Table of maximum atomic spin moment and maximum atomic orbital moment for crystals of space group P-62m

The table below lists maximum atomic spin moment and maximum atomic orbital moment for 6 crystals of space group P-62m, calculated with PBEsol+SOC in VASP 6.6.1. Before the calculations, each structure was relaxed with PBEsol.

\begin{tabular}{lrr}
\hline
crystal & max. spin moment of an atom (μB) & max. orbital moment of an atom (μB) \\
\hline
FeCo5 & 2.36 & 0.08 \\
TiCoGe & 0.12 & 0.01 \\
Fe6Ge2B & 2.25 & 0.06 \\
GaFe6Ge2 & 2.17 & 0.07 \\
AlFe6Ge2 & 2.13 & 0.07 \\
FeNiAs & 1.52 & 0.05 \\
\hline
\end{tabular}

Maximum atomic spin moment and maximum atomic orbital moment tend to rise together: where maximum atomic spin moment is larger, maximum atomic orbital moment is usually larger. The tendency does not hold for Fe6Ge2B and AlFe6Ge2. With maximum atomic spin moment values of 2.25 μB and 2.13 μB, the maximum atomic orbital moment of Fe6Ge2B is smaller: 0.06 μB against 0.07 μB. At the top of the maximum atomic spin moment range is FeCo5 with 2.36 μB. At the bottom is TiCoGe with 0.12 μB.